## Calculated density and Young's modulus of crystals that contain gallium

We begin with a table of 16 crystals that contain gallium and their density and Young's modulus. The values come from calculations with HSE06, carried out in VASP 6.6.1.

| crystal | density (g/cm³) | Young's modulus (GPa) |
|---|---|---|
| GaAgSe2 (I-42d) | 5.6 | 52.53 |
| Ga2CuAgSe4 (I-4) | 5.5 | 65.02 |
| AlGa2Ag3S6 (P31m) | 5.0 | 72.44 |
| GaCuSe2 (I-42d) | 5.5 | 80.50 |
| Al2GaAg3S6 (P31m) | 4.8 | 82.41 |
| GaInCdSiAs4 (I-4) | 5.3 | 94.23 |
| Ga2SiSe (I-42d) | 4.4 | 94.33 |
| Al4GaSb2As3 (I-4m2) | 4.2 | 99.12 |
| GaInP2 (P3m1) | 4.5 | 110.59 |
| GaP (wurtzite) | 4.1 | 141.07 |
| Al4GaAs3N2 (I-4m2) | 4.2 | 148.86 |
| GaBiTeO6 (P312) | 7.2 | 181.06 |
| GaBiSeO6 (P312) | 7.0 | 190.60 |
| GaBiSO6 (P312) | 6.7 | 201.91 |
| Mg2Al3GaO8 (R-3m) | 4.0 | 260.96 |
| GaN (wurtzite) | 6.1 | 292.65 |

- The Young's modulus ranges from 52.53 GPa for GaAgSe2 to 292.65 GPa for GaN.
- Knowing the density of a crystal here tells us little about its Young's modulus.
- A clear trend appears in GaBiSO6 201.91 GPa, GaBiSeO6 190.60 GPa, GaBiTeO6 181.06 GPa, where only one element changes down a group: the Young's modulus decreases from each crystal to the next.
- Among the crystals, 4 contain oxygen. Their mean Young's modulus is 208.63 GPa, against 111.15 GPa for the other crystals.